Computed phonon-limited resistivity at 300 K, formation energy and c-axis Drude plasma energy for crystals of space group R3m

For 6 crystals of space group R3m, the phonon-limited resistivity at 300 K, formation energy and c-axis Drude plasma energy have been calculated with PBEsol, using the unnamed code. The results are collected in the table below.

| crystal | resistivity from phonons at 300 K (μΩ cm) | formation energy (eV/atom) | c-axis Drude plasma energy (eV) |
|---|---|---|---|
| HfVWC2 | 20 | -0.475 | 4.2 |
| TiVMoC2 | 20 | -0.549 | 4.2 |
| NbVCN | 52 | -0.866 | 4.0 |
| Ti2AlN | 18 | -1.270 | 2.8 |
| TaNbCN | 21 | -0.934 | 4.7 |
| Ti2AlC | 14 | -0.747 | 1.5 |

The values of formation energy are bounded by those of HfVWC2 and Ti2AlN, at -0.475 eV/atom and -1.270 eV/atom respectively. The data do not show any evident connection between the formation energy and the c-axis Drude plasma energy.